**Maximum zone-centre phonon frequency without LO shift, elastic constant C13, elastic constant C12 and Young's modulus of crystals of three elements**

Below, 9 crystals of three elements are compared by their maximum zone-centre phonon frequency without LO shift, elastic constant C13, elastic constant C12 and Young's modulus. Every entry is a calculated result, obtained with SevenNet-l3i5 in SevenNet.

| crystal | structure | max. phonon at Γ, no LO shift (cm⁻¹) | C13 (GPa) | C12 (GPa) | Young's modulus (GPa) |
|---|---|---|---|---|---|
| LaMnZn2 | P4/mmm | 169 | 55 | 42 | 67 |
| Sr2Cd5Ni5 | P-6m2 | 300 | 54 | 43 | 58 |
| LaAuPb | P6_3mc | 110 | 46 | 73 | 47 |
| ScNbC2 | R-3m | 651 | 108 | 102 | 360 |
| Ni2AuSn | P-6m2 | 266 | 113 | 151 | 65 |
| Cu2PtRh | R3m | 242 | 124 | 171 | 165 |
| Ta5WN6 | P-31m | 658 | 168 | 278 | 392 |
| Ta2MoN3 | P-6m2 | 631 | 148 | 297 | 336 |
| Ta5VN6 | P-62m | 661 | 190 | 303 | 315 |

The table shows a tendency for the Young's modulus to grow as the maximum zone-centre phonon frequency without LO shift grows. The tendency does not hold for Sr2Cd5Ni5 and LaMnZn2. Of the two, Sr2Cd5Ni5 has the higher maximum zone-centre phonon frequency without LO shift, at 300 cm⁻¹ compared with 169 cm⁻¹. Its Young's modulus, however, is lower: 58 GPa compared with 67 GPa. The mean Young's modulus is 348 GPa for the 3 crystals that contain nitrogen. It is 127 GPa for all other crystals in the table.